PBE calculations in VASP give the volume per atom and density shown below for 16 crystals that contain lead. Since PBE tends to give slightly larger volumes than measured, the densities are likely slightly too low. Such calculations do not establish that each crystal can be made, and some of them exist only on paper.

```
crystal              volume per atom (Å³)  density (g/cm³)
Ag4PbSb2 (R-3m)                      23.6              8.9
HfFe2PbO6 (R32)                      11.4              8.6
Pb4TeSe2S (R3m)                      30.5              7.8
ZnPb2Se3 (P-3m1)                     26.2              7.6
BaSrPb2O6 (P4/mmm)                   16.2              7.6
Au2GePbSe4 (I-4)                     29.1              7.1
Cd2PbSe2S (P-3m1)                    24.6              7.0
SnPb3S4 (Cmmm)                       26.6              6.8
Li2InPb (Cmcm)                       21.4              6.5
Sn2Pb2SeS3 (P4/mmm)                  26.9              6.4
Sr2ZrPbO6 (Pmm2)                     15.3              6.2
Au2PbS3 (Cc)                         35.1              5.5
Si2Ge3Pb (I-4m2)                     25.3              5.3
GePbCO6 (P2)                         14.4              5.0
CsPbCl3 (Pnma)                       35.5              4.2
Mg10TlPb (C2)                        23.7              3.8
```

Of all entries, Ag4PbSb2 has the highest density, at 8.9 g/cm³, and Mg10TlPb the lowest, at 3.8 g/cm³. Sorting by the density gives no clear trend in the volume per atom. Density is the mean atomic mass divided by the volume per atom. With the mass in u and the volume in Å³, multiplying by 1.6605 gives g/cm³.